GPAW was used with PBE+SOC for all entries. The table holds band gap, effective electron mass and effective hole mass. It covers 6 crystals that contain gallium. The crystal structures were relaxed beforehand with PBEsol.

\begin{tabular}{lrrr}
\hline
crystal & band gap (eV) & electron mass (mₑ) & hole mass (mₑ) \\
\hline
GaInAsP (P-4m2) & 0.4 & 0.038 & 0.08 \\
AlGa2As3 (Cm) & 0.7 & 0.056 & 0.11 \\
Ga2AsP (R3m) & 1.0 & 0.094 & 0.14 \\
ScAlGa2N4 (P-42m) & 2.6 & 0.270 & 1.65 \\
AlGaInN3 (P3m1) & 1.5 & 0.280 & 0.71 \\
AlGa2BN4 (P-42m) & 3.0 & 0.291 & 0.60 \\
\hline
\end{tabular}

AlGa2BN4 has the largest effective electron mass in the table, at 0.291 mₑ. GaInAsP has the smallest, at 0.038 mₑ. The band gap and the effective electron mass tend to rise together. A larger band gap usually comes with a larger effective electron mass. Some crystals may not follow.

An exception is ScAlGa2N4 compared with AlGaInN3. Its band gap is larger: 2.6 eV versus 1.5 eV. Its effective electron mass is smaller: 0.270 mₑ versus 0.280 mₑ. 3 of the crystals contain nitrogen. Their mean effective electron mass is 0.280 mₑ. For the others it is 0.063 mₑ.

Some crystals in this list exist only on paper. Whether the others can all be made is not shown by these calculations.